## Density, mean nearest-neighbour distance and minimum optical phonon frequency of crystals that contain tin: calculated values

This table gives calculated values of the density, mean nearest-neighbour distance and minimum optical phonon frequency for 10 crystals that contain tin. The calculations used PBEsol and were carried out in the unnamed code.

```
crystal            density (g/cm³)  mean nearest-neighbour distance (Å)  min. optical phonon at Γ (cm⁻¹)
Zr2TiSn3O9 (Amm2)             5.92                               2.0040                           -129.7
MgSnO3 (R-3)                  5.59                               2.0435                            152.8
ZnAg2SnS4 (I-4)               4.92                               2.3820                             33.3
Si3Ge4Sn (R3m)                4.46                               2.4207                             44.5
SiSnPb2P4 (I-4)               5.97                               2.4432                             31.4
Ge11Sn3 (R3m)                 5.41                               2.5055                             29.5
Ni3AuSn2 (P6/mmm)            10.32                               2.5825                             34.7
Cu4AuSn (F-43m)              11.33                               2.5910                             48.6
YTiSn (P4/nmm)                6.08                               2.9413                             84.2
Ac2ZnSn (Heusler)             8.60                               3.4201                             84.6
```

In general, the density tends to be higher where the mean nearest-neighbour distance is larger. Si3Ge4Sn and Zr2TiSn3O9 do not follow the tendency. The mean nearest-neighbour distance is 2.4207 Å for Si3Ge4Sn and 2.0040 Å for Zr2TiSn3O9, so larger for Si3Ge4Sn, while the density of Si3Ge4Sn (4.46 g/cm³) is lower than that of Zr2TiSn3O9 (5.92 g/cm³). A further exception is found for YTiSn and Ni3AuSn2: YTiSn has the larger mean nearest-neighbour distance of the two (2.9413 Å against 2.5825 Å), yet its density of 6.08 g/cm³ is lower than that of Ni3AuSn2 (10.32 g/cm³). The highest density in the table belongs to Cu4AuSn, with 11.33 g/cm³. The lowest density is that of Si3Ge4Sn, with 4.46 g/cm³.

The phonon frequencies are tabulated with imaginary values shown as negative. An imaginary frequency signifies that this form of the structure is not stable.